The density of states near the Fermi level and Fermi velocity of 6 crystals of space group P4/mmm were computed in VASP at the rSCAN level and are listed here. The crystal structures were relaxed beforehand with PBEsol. Unlike the other columns, the mean atomic mass follows directly from the formula.

```json
[
  {"crystal": "Ti3Co", "DOS within 0.2 eV of the Fermi level (states/eV per atom)": 1.0, "mean Fermi velocity (×10⁵ m/s)": 2.81, "mean atomic mass (u)": 50.6},
  {"crystal": "Hf2NiIr", "DOS within 0.2 eV of the Fermi level (states/eV per atom)": 0.8, "mean Fermi velocity (×10⁵ m/s)": 3.83, "mean atomic mass (u)": 152.0},
  {"crystal": "Hf2NiRu", "DOS within 0.2 eV of the Fermi level (states/eV per atom)": 0.7, "mean Fermi velocity (×10⁵ m/s)": 4.30, "mean atomic mass (u)": 129.2},
  {"crystal": "Hf2MnNi", "DOS within 0.2 eV of the Fermi level (states/eV per atom)": 0.6, "mean Fermi velocity (×10⁵ m/s)": 4.06, "mean atomic mass (u)": 117.7},
  {"crystal": "HfNbN2", "DOS within 0.2 eV of the Fermi level (states/eV per atom)": 0.4, "mean Fermi velocity (×10⁵ m/s)": 8.35, "mean atomic mass (u)": 74.9},
  {"crystal": "Fe3Co", "DOS within 0.2 eV of the Fermi level (states/eV per atom)": 0.3, "mean Fermi velocity (×10⁵ m/s)": 5.11, "mean atomic mass (u)": 56.6}
]
```

The highest Fermi velocity in the table belongs to HfNbN2, at 8.35 ×10⁵ m/s, and the lowest to Ti3Co, at 2.81 ×10⁵ m/s. In most pairs, the crystal with the higher density of states near the Fermi level has the lower Fermi velocity. The tendency fails for Hf2NiRu and Hf2MnNi. Although Hf2NiRu has the higher density of states near the Fermi level, 0.7 states/eV per atom against 0.6 states/eV per atom, its Fermi velocity of 4.30 ×10⁵ m/s is higher than the 4.06 ×10⁵ m/s of Hf2MnNi.